## Mean nearest-neighbour distance and work function across films with (10-10) faces

This table covers 9 films with (10-10) faces. Their mean nearest-neighbour distance and work function were calculated in VASP at the PBEsol level.

\begin{tabular}{lrrrr}
\hline
crystal & crystal structure & film & mean nearest-neighbour distance (Å) & work function (eV) \\
\hline
SbTe(10-10) & P-3m1 & 8.7 Å & 2.8560 & 4.0 \\
Ag(10-10) & hcp & 7.5 Å & 2.8137 & 4.6 \\
Cd3Au3Sn4Sb2(10-10) & – & 12 Å, Sb at the surface & 2.7955 & 4.5 \\
Pd(10-10) & hcp & 14.1 Å & 2.6880 & 5.3 \\
Os(10-10) & hcp & 11.8 Å & 2.6447 & 5.2 \\
ZrRuP(10-10) & P-62m & 5.6 Å & 2.4954 & 3.7 \\
FePd(10-10) & NiAs type & 4.6 Å & 2.4945 & 4.9 \\
VBe2(10-10) & P6\_3/mmc & 11.3 Å & 2.2079 & 4.1 \\
ZrTi2N3(10-10) & P-3m1 & 10.6 Å & 2.0421 & 4.0 \\
\hline
\end{tabular}

No clear link between mean nearest-neighbour distance and work function appears in these data. Of all entries, Pd(10-10) has the largest work function, at 5.3 eV, and ZrRuP(10-10) the smallest, at 3.7 eV.